## Elastic constant C13, elastic constant C33 and density of crystals that contain arsenic

The table summarizes the elastic constant C13, elastic constant C33 and density computed for 9 crystals that contain arsenic, using the GFN1-xTB method as implemented in tblite 0.8.0.

```
crystal     structure  C13 (GPa)  C33 (GPa)  density (g/cm³)
Ga5SbAs4        I-4m2      43.22       81.7            5.105
Ga4SbAs2P         R3m      33.73      114.5            4.869
Ga4SbAs2P       P-42m      46.26       86.8            4.865
Ga4SbAs2P        P3m1      30.77      126.2            4.864
In4AsP3          P3m1      41.72      118.0            4.829
Ga5SbAs2P2        R3m      33.78      118.1            4.666
Ga4SbAsP2         R3m      34.53      120.0            4.580
AlGa4As3P2      I-4m2      46.26       91.5            4.301
Al4GaAs4P         I-4      52.20       93.3            3.844
```

- With 52.20 GPa, the elastic constant C13 of Al4GaAs4P is the highest in the set. The lowest elastic constant C13, 30.77 GPa, is calculated for Ga4SbAs2P (P3m1).
- In most cases, the elastic constant C13 is lower where the elastic constant C33 is higher.
- This tendency is not followed by Al4GaAs4P and Ga5SbAs4. Although the elastic constant C33 of Al4GaAs4P is higher (93.3 GPa against 81.7 GPa), its elastic constant C13 of 52.20 GPa is higher than the 43.22 GPa of Ga5SbAs4.